The table lists the density and net spin moment per atom of 9 crystals that contain iron. All values were calculated with PBEsol in VASP.

| crystal | structure | density (g/cm³) | net moment per atom (μB) |
|---|---|---|---|
| Fe2Ni3Pt | P4/mmm | 11.53 | 1.2 |
| FeAg | Cmmm | 9.52 | 1.4 |
| FeCo8Ni | P3m1 | 9.35 | 1.5 |
| Fe3Ni | I4/mmm | 9.11 | 0.9 |
| Fe2P | P-62m | 7.38 | 0.9 |
| Y2AlFe2Sb | Amm2 | 6.28 | 0.4 |
| Li2FeSe3 | C2/m | 4.90 | 0.3 |
| MgFeTe2 | P3m1 | 4.70 | 0.9 |
| Cr4FeNiS8 | F-43m | 4.35 | 0.9 |

In most cases, a larger net spin moment per atom goes with a higher density. The trend does not hold for Cr4FeNiS8 relative to Y2AlFe2Sb. The net spin moment per atom is larger for Cr4FeNiS8 (0.9 μB) than for Y2AlFe2Sb (0.4 μB). The density of Cr4FeNiS8 (4.35 g/cm³) is nonetheless lower than that of Y2AlFe2Sb (6.28 g/cm³). At 11.53 g/cm³, the density of Fe2Ni3Pt is the highest in the set. At 4.35 g/cm³, that of Cr4FeNiS8 is the lowest.